## Calculated density and elastic constant C33 of crystals that contain oxygen

Below are 11 crystals that contain oxygen with their density and elastic constant C33. All values were calculated with PBEsol using GPAW.

```
crystal,density (g/cm³),C33 (GPa)
CdSnO3 (R32),7.23,206
ZrO2 (I4_1/amd),4.84,221
SiO2 (P3_121),2.59,96
TaPbNO2 (P4/mmm),10.88,399
InCuO2 (R-3m),6.40,342
Na2TaNbO6 (P4/mmm),5.63,452
CO2 (P4_12_12),3.24,219
CuPbO2 (P4/mmm),9.33,135
MgAs2O6 (P-42_1m),5.00,373
MgSb2O6 (P-42_1m),5.80,297
LaYO3 (P3m1),6.26,152
```

The highest elastic constant C33 in the table belongs to Na2TaNbO6 (452 GPa), the lowest to SiO2 (96 GPa). In this table, elastic constant C33 and density show no clear relation.